## Crystals of space group R3m that contain bromine: transverse speed of sound and Young's modulus

In this example, 10 crystals of space group R3m that contain bromine are compared. Their transverse speed of sound and Young's modulus were calculated with PET-OMat-S, using UPET 0.3.1.

| crystal | transverse speed of sound (km/s) | Young's modulus (GPa) |
|---|---|---|
| Na3LiBr3Cl | 1.3 | 10.26 |
| Y2MgP2Br2 | 1.9 | 33.35 |
| Na3LiBrCl3 | 1.5 | 11.52 |
| NaTiBrN | 2.9 | 90.73 |
| CrCuAsBr | 1.8 | 46.91 |
| NiAgAsBr | 1.4 | 35.91 |
| Cs2MoBr3Cl3 | 1.0 | 10.41 |
| In2Ni3PBr | 2.1 | 85.13 |
| CuAgBr2 | 1.2 | 19.32 |
| Y2ZnP2Br2 | 1.7 | 30.59 |

The highest Young's modulus in the table is found for NaTiBrN (90.73 GPa), and the lowest Young's modulus for Na3LiBr3Cl (10.26 GPa). A higher Young's modulus mostly goes with a higher transverse speed of sound in this table, but not in every case. The trend does not hold everywhere. Compared with Y2ZnP2Br2, NiAgAsBr has a higher Young's modulus (35.91 GPa against 30.59 GPa), but its transverse speed of sound is lower (1.4 km/s against 1.7 km/s).